For 8 crystals of four elements, the elastic constant C12 and Poisson's ratio below were calculated with PBE using the unnamed plane-wave code.

```
crystal     structure  C12 (GPa)  Poisson's ratio
KTlSnF6          P3m1         19            0.373
Sn2PbTe2Se       P3m1         21            0.342
Be2CdHgS4        P3m1         42            0.310
MgZn2Cd2S5        R3m         45            0.333
NbCrW2P2         P4mm        119            0.229
CaLaAl2O6       Fm-3m        120            0.269
YSc2AlN4          R3m        121            0.239
Mg2SiSnO6          R3        127            0.260
```

As a rule, the Poisson's ratio is lower where the elastic constant C12 is higher. Mg2SiSnO6 is an exception: its elastic constant C12 is higher than that of NbCrW2P2 (127 GPa against 119 GPa), yet its Poisson's ratio is higher (0.260 against 0.229). Mean Poisson's ratio: 0.325 for the 3 crystals that contain tin, 0.276 for the rest.